**Calculated densities of states near the Fermi level for crystals of three elements**

The values of densities of states near the Fermi level shown here for 7 crystals of three elements were obtained from calculations with PBE, run in GPAW. The geometries of the crystals come from an earlier relaxation with LDA. The mean atomic mass in the table comes from the formula of each crystal rather than from the calculations.

\begin{tabular}{lrrr}
\hline
crystal & structure & DOS within 0.2 eV of the Fermi level (states/eV per atom) & mean atomic mass (u) \\
\hline
LiGaNi & P-62m & 0.395 & 45.12 \\
Nb3CN2 & R32 & 0.429 & 53.12 \\
CoNiSn4 & R-3m & 0.356 & 98.74 \\
Zn2PdRu & Pmm2 & 0.705 & 84.56 \\
MoGeO4 & Cmmm & 0.435 & 38.76 \\
Cu3Pd3Sb2 & Pmm2 & 0.384 & 94.18 \\
BaHfPt2 & Amm2 & 0.722 & 176.50 \\
\hline
\end{tabular}

In this table, mean atomic mass and density of states near the Fermi level show no clear relation to each other. The highest density of states near the Fermi level in the table belongs to BaHfPt2 (0.722 states/eV per atom), the lowest to CoNiSn4 (0.356 states/eV per atom).